**Worked example: formation energy, elastic constant C12, elastic constant C33 and mean nearest-neighbour distance of crystals of two elements**

In this exercise we work with 10 crystals of two elements, whose formation energy, elastic constant C12, elastic constant C33 and mean nearest-neighbour distance were computed at the PET-OMat-S level in UPET.

```
crystal  structure  formation energy (eV/atom)  C12 (GPa)  C33 (GPa)  mean nearest-neighbour distance (Å)
CoCu2       I4/mmm                      0.1179       78.6        202                                2.488
Al5Cd2      I4/mmm                      0.1009       58.0         93                                2.890
Mn3Fe2      I4/mmm                      0.0783      159.8        219                                2.425
NiPd          P3m1                      0.0522      136.2        307                                2.556
Co4Rh         I4/m                      0.0414       83.5        200                                2.485
PdRu4        P-3m1                      0.0180      166.9        482                                2.652
NiPd        P4/nmm                      0.0071      117.5        207                                2.526
Pd2Pt7       P-31m                     -0.0234      198.0        307                                2.790
Al5Mo          R32                     -0.2291       40.4        286                                2.723
Si3N4       P6_3/m                     -1.1613      174.9        507                                1.744
```

Of all entries, CoCu2 shows the highest formation energy (0.1179 eV/atom), while Si3N4 shows the lowest (-1.1613 eV/atom). If the rows are compared pairwise, the one with the higher elastic constant C33 usually has the lower formation energy. NiPd (P3m1) runs against this trend. Its elastic constant C33 is higher than that of NiPd (P4/nmm) (307 GPa against 207 GPa), yet its formation energy is higher (0.0522 eV/atom against 0.0071 eV/atom).